Calculated maximum shift of a host atom, defect formation energy and outward shift of the neighbours for point defects in crystals that contain nitrogen

For 7 point defects in crystals that contain nitrogen we calculated the maximum shift of a host atom, defect formation energy and outward shift of the neighbours with PET-OMat-S in UPET, and the results are gathered in the table below.

\begin{tabular}{lrrrrr}
\hline
crystal & crystal structure & defect & max. shift of a host atom (Å) & defect formation energy (eV) & mean outward shift of neighbours (Å) \\
\hline
Mg2SiSnN4 & I-4 & Sn-on-Si antisite, cell of 32 atoms & 0.274 & 3.702 & 0.3 \\
Zr3Ge3N8 & C2 & Ge vacancy (site 2 of 2), cell of 27 atoms & 1.082 & 4.384 & 0.2 \\
YAl2N3 & P-3m1 & Al-on-Y antisite, cell of 24 atoms & 0.136 & 0.678 & -0.1 \\
GaAlN2 & P3m1 & Ga-on-Al antisite (site 2 of 3), cell of 48 atoms & 0.062 & 1.878 & 0.1 \\
ZrTiN2 & R-3m & Zr vacancy, cell of 27 atoms & 0.125 & 2.609 & 0.1 \\
Al2GaInN4 & I-4 & Ga vacancy, cell of 39 atoms & 0.274 & 7.127 & 0.3 \\
HfTa2Nb3N6 & Amm2 & Nb-on-Ta antisite (site 2 of 2), cell of 24 atoms & 0.020 & 0.021 & 0.0 \\
\hline
\end{tabular}

Crystals with a larger outward shift of the neighbours mostly have a higher defect formation energy as well, although the trend is not strict. The Sn-on-Si antisite in Mg2SiSnN4 and the Ge vacancy in Zr3Ge3N8 break the pattern: the Sn-on-Si antisite in Mg2SiSnN4 has the larger outward shift of the neighbours of the two (0.3 Å versus 0.2 Å), and still its defect formation energy (3.702 eV) is lower than that of the Ge vacancy in Zr3Ge3N8 (4.384 eV).